Crystals of three elements: density and mean nearest-neighbour distance

The table lists the density and mean nearest-neighbour distance of 12 crystals of three elements, calculated with PBEsol+U in Quantum ESPRESSO. The mean atomic mass is not a result of the calculations. It follows directly from the formula.

```
crystal          structure  density (g/cm³)  mean atomic mass (u)  mean nearest-neighbour distance (Å)
ZnHgSe2              P-4m2            6.871                 106.0                                2.532
Zn3HgSe4             P-4m2            6.185                  89.1                                2.473
KMnF3     cubic perovskite            3.345                  30.2                                2.283
Ti3AlN               Pm-3m            4.356                  36.9                                2.235
MgZn2O3              P-3m1            5.845                  33.8                                2.119
PbTiO3                Amm2            8.158                  60.6                                2.008
MgZnO2               P-4m2            4.240                  30.4                                1.973
MgTiO3                 R3c            3.913                  24.0                                1.902
HfSiO4                Cmmm            7.379                  45.1                                1.848
MgSiO3                 R3c            3.974                  20.1                                1.810
TiGe2O6                 C2            3.521                  32.1                                1.755
TiSiO4               F-43m            1.885                  23.3                                1.651
```

- Of all the crystals listed, PbTiO3 has the highest density (8.158 g/cm³) and TiSiO4 the lowest (1.885 g/cm³).
- A higher mean atomic mass mostly goes with a higher density in this table.
- The tendency does not hold for KMnF3 and MgSiO3: KMnF3 has the higher mean atomic mass, 30.2 u against 20.1 u, but a lower density, 3.345 g/cm³ against 3.974 g/cm³.
- For KMnF3, the mean atomic mass is higher than for MgSiO3, yet the density is lower. This comes from the room each atom takes up, 15.0 Å³ against 8.4 Å³. With density equal to mean atomic mass over volume per atom, the volume wins.